## Crystals of three elements: longitudinal speed of sound and Poisson's ratio

For 13 crystals of three elements, the longitudinal speed of sound and Poisson's ratio were calculated in UPET 0.3.1 with PET-OMat-S. The results are tabulated here.

\begin{tabular}{lrrr}
\hline
crystal & structure & longitudinal speed of sound (km/s) & Poisson's ratio \\
\hline
MnFeNi6 & P4/mmm & 5.86 & 0.271 \\
ReMoO6 & P4mm & 6.99 & 0.271 \\
ZrW2N3 & P-3m1 & 5.70 & 0.379 \\
LaGdB12 & Fm-3m & 7.59 & 0.260 \\
GaRu2Bi & P2\_1 & 4.04 & 0.365 \\
Zn4TeSe3 & Pm-3m & 3.78 & 0.272 \\
Al5RhW2 & P4/mmm & 5.47 & 0.312 \\
Au5Pd3Sn8 & P-3m1 & 3.09 & 0.402 \\
AlCoCu2 & P3m1 & 5.39 & 0.318 \\
MgScAg2 & Heusler & 4.12 & 0.356 \\
Nb6SiPb & Pm-3 & 4.98 & 0.338 \\
Zr3Te2Se & Cmcm & 4.77 & 0.262 \\
Al4AsP3 & Cm & 7.18 & 0.260 \\
\hline
\end{tabular}

ReMoO6 (0.271) and Zn4TeSe3 (0.272) match in Poisson's ratio. Their longitudinal speed of sound differs: 6.99 km/s for ReMoO6, 3.78 km/s for Zn4TeSe3. A higher Poisson's ratio mostly goes with a lower longitudinal speed of sound in this table. Compare ZrW2N3 and Zn4TeSe3: Poisson's ratio 0.379 against 0.272, longitudinal speed of sound 5.70 km/s against 3.78 km/s. Despite the higher Poisson's ratio, ZrW2N3 has the higher longitudinal speed of sound.